We look at 11 crystals that contain arsenic in this table. The minimum direct gaps were calculated with PBEsol, using SIESTA 5.4.2. The geometry of each crystal was relaxed earlier, using r2SCAN. The mean atomic mass is not a calculated result. It follows from the formula.

```json
[
  {"crystal": "GaIn5AsP5", "structure": "Pmm2", "minimum direct gap (eV)": 0.460, "mean atomic mass (u)": 72.80},
  {"crystal": "Na3Ag3As2", "structure": "R-3m", "minimum direct gap (eV)": 0.537, "mean atomic mass (u)": 67.80},
  {"crystal": "AlGa7As8", "structure": "Pm", "minimum direct gap (eV)": 0.658, "mean atomic mass (u)": 69.65},
  {"crystal": "Tl3AsSe3", "structure": "R3m", "minimum direct gap (eV)": 0.740, "mean atomic mass (u)": 132.14},
  {"crystal": "Ga3AlAs4", "structure": "R3m", "minimum direct gap (eV)": 0.758, "mean atomic mass (u)": 66.98},
  {"crystal": "Ga2InAsP2", "structure": "Cm", "minimum direct gap (eV)": 0.836, "mean atomic mass (u)": 65.19},
  {"crystal": "AlGa2As3", "structure": "Imm2", "minimum direct gap (eV)": 1.019, "mean atomic mass (u)": 65.20},
  {"crystal": "LuMgCuAs2", "structure": "P3m1", "minimum direct gap (eV)": 1.175, "mean atomic mass (u)": 82.53},
  {"crystal": "Sc4ZnAs4S", "structure": "R3m", "minimum direct gap (eV)": 1.235, "mean atomic mass (u)": 57.70},
  {"crystal": "AlGa2As2P", "structure": "Cm", "minimum direct gap (eV)": 1.395, "mean atomic mass (u)": 57.87},
  {"crystal": "TaNb2AsO10", "structure": "Pm", "minimum direct gap (eV)": 1.999, "mean atomic mass (u)": 42.98}
]
```

Compare the minimum direct gap with the mean atomic mass. On the whole, a larger minimum direct gap comes with a lower mean atomic mass. The tendency does not always hold. For LuMgCuAs2 the minimum direct gap is 1.175 eV, for Na3Ag3As2 it is 0.537 eV. The mean atomic mass of LuMgCuAs2 is 82.53 u, which is higher than the 67.80 u of Na3Ag3As2. The minimum direct gap spans a range from 0.460 eV for GaIn5AsP5 to 1.999 eV for TaNb2AsO10.